Minimum direct gaps computed for crystals that contain nitrogen

The table lists minimum direct gaps for 19 crystals that contain nitrogen, calculated with PBE0 in VASP 6.6.1. Structures were relaxed beforehand with LDA. The mean atomic mass is not a calculated result. It follows from the formula.

| crystal | structure | minimum direct gap (eV) | mean atomic mass (u) |
|---|---|---|---|
| BN | wurtzite | 10.818 | 12.41 |
| GaAl3N4 | P3m1 | 5.601 | 25.84 |
| Ge3N4 | P31c | 4.705 | 39.13 |
| GaN | wurtzite | 4.132 | 41.87 |
| Ge5SnN8 | R-3m | 3.644 | 42.42 |
| Sc2AlIn3N6 | P31m | 3.397 | 45.45 |
| HfGe5N8 | R-3m | 3.222 | 46.69 |
| ZrGe5N8 | R-3m | 3.087 | 40.46 |
| ScInN2 | P3m1 | 2.971 | 46.95 |
| ScN | P6_3/mmc | 2.952 | 29.48 |
| AlIn3B2N6 | P31m | 2.788 | 39.76 |
| InAlN2 | P3m1 | 2.549 | 42.45 |
| AlGa2In3N6 | P31m | 2.542 | 49.58 |
| Sc3InN4 | Cmmm | 2.530 | 38.21 |
| GaInN2 | P-4m2 | 2.225 | 53.14 |
| Sc3GaN4 | Cmmm | 2.213 | 32.58 |
| InBN2 | P3m1 | 2.170 | 38.41 |
| GaInN2 | P3m1 | 2.149 | 53.14 |
| Sc3AlN4 | Cmmm | 1.938 | 27.23 |

BN has the largest minimum direct gap in the table, 10.818 eV, and Sc3AlN4 the smallest, 1.938 eV. Knowing the minimum direct gap of an entry says little about its mean atomic mass in this table.

Replacing one element by its heavier group neighbours raises the minimum direct gap each time: Sc3AlN4 1.938 eV, Sc3GaN4 2.213 eV, Sc3InN4 2.530 eV. For the remaining entries the mean minimum direct gap is 3.116 eV, against 5.259 eV for the 3 that contain boron. Similar minimum direct gap does not mean similar mean atomic mass: ScInN2 and ScN have 2.971 eV and 2.952 eV, yet 46.95 u and 29.48 u.